## Computed minimum direct gap and surface energy of films that contain aluminium

The data set covers 11 films that contain aluminium. For each crystal it gives minimum direct gap and surface energy, calculated with PBE using GPAW 26.7.0.

| crystal | crystal structure | film | minimum direct gap (eV) | surface energy (J/m²) |
|---|---|---|---|---|
| Al4As3P(010) | Cm | 6.0 Å | 0.348 | 0.8 |
| NaAlAsI(110) | Fmmm | 14.7 Å | 0.694 | 0.2 |
| AlInP2(11-20) | R3m | 16.2 Å | 1.556 | 0.7 |
| AlGaBiAs(11-20) | R3m | 4.3 Å | 1.521 | 0.3 |
| Al3SbAsP(010) | Imm2 | 8.2 Å | 1.113 | 0.6 |
| Al4Bi2SbP(11-20) | P3m1 | 10.8 Å | 0.888 | 0.3 |
| Al2SbAs(11-20) | R3m | 4.2 Å | 1.818 | 0.5 |
| AlGa2As2P(100) | Imm2 | 8.0 Å | 1.383 | 0.7 |
| Al2SbP(11-20) | R3m | 16.6 Å | 0.969 | 0.5 |
| TaAlO4(001) | C2/m | 6.2 Å | 4.313 | 0.7 |
| AlInO3(11-20) | R3c | 5.2 Å | 1.507 | 1.1 |

The surface energies and the minimum direct gaps in this table are not clearly related. The minimum direct gap ranges from 0.348 eV for Al4As3P(010) to 4.313 eV for TaAlO4(001).